Calculated values of band gap and surface energy for 13 films that contain strontium follow. Method: PBEsol, program: VASP 6.6.1.

| crystal | crystal structure | film | band gap (eV) | surface energy (J/m²) |
|---|---|---|---|---|
| SrCdF4(11-20) | R-3m | 4.0 Å | 4.5 | 0.433 |
| Sr2N(11-20) | R-3m | 3.8 Å | 0.0 | 0.459 |
| SrZn2Ag(110) | P4/mmm | 7.3 Å | 0.0 | 0.475 |
| SrCa2F6(100) | I4/mmm | 7.8 Å | 5.7 | 0.592 |
| SrLa(11-20) | WC type | 9.6 Å | 0.0 | 0.603 |
| SrCu2Sb2(100) | P4/nmm | 9.0 Å | 0.0 | 0.710 |
| Sr2CN2Cl2(100) | C2/m | 14.3 Å | 3.5 | 0.739 |
| BaSrSi4(100) | I-4m2 | 9.0 Å | 0.0 | 0.834 |
| SrFe2O3(100) | Cmmm | 7.7 Å | 0.0 | 0.851 |
| BaSrRuO4(100) | I4mm | 3.9 Å | 0.0 | 0.855 |
| SrAs(10-10) | P-62m | 14.3 Å | 0.0 | 0.876 |
| SrLaGaO4(100) | I4mm | 9.6 Å | 2.6 | 1.136 |
| Sr2HfTiO6(100) | I4/m | 11.2 Å | 3.0 | 1.184 |

The surface energy and the band gap do not follow each other in any clear way here. The surface energy is highest for Sr2HfTiO6(100) at 1.184 J/m² and lowest for SrCdF4(11-20) at 0.433 J/m². 4 entries contain oxygen. Their surface energy averages 1.006 J/m², compared with 0.636 J/m² for the others.